**Table of effective electron mass and minimum direct gap for crystals of space group P4/nmm**

Calculations with PBEsol in GPAW provide the effective electron mass and minimum direct gap of 6 crystals of space group P4/nmm, which are given in the table below. All structures were first relaxed with PBE, and the calculations were then performed on them.

```
crystal  electron mass (mₑ)  minimum direct gap (eV)
PbBrF                  0.45                      2.5
PbClF                  0.44                      3.3
PbIF                   0.43                      2.3
LiMgP                  0.43                      1.7
ScInN2                 0.31                      0.6
YInN2                  0.27                      0.7
```

In general, a larger minimum direct gap goes together with a larger effective electron mass. Compare PbClF with PbBrF. The minimum direct gap is larger for PbClF (3.3 eV, against 2.5 eV), while the effective electron mass of PbClF is smaller (0.44 mₑ, against 0.45 mₑ).

The effective electron mass does not change in one direction along the series PbClF 0.44 mₑ, PbBrF 0.45 mₑ, PbIF 0.43 mₑ, although only one element is replaced by the next one down its group. The effective electron mass ranges from 0.27 mₑ for YInN2 to 0.45 mₑ for PbBrF. The 3 crystals that contain lead have a mean effective electron mass of 0.44 mₑ, while the others have one of 0.34 mₑ.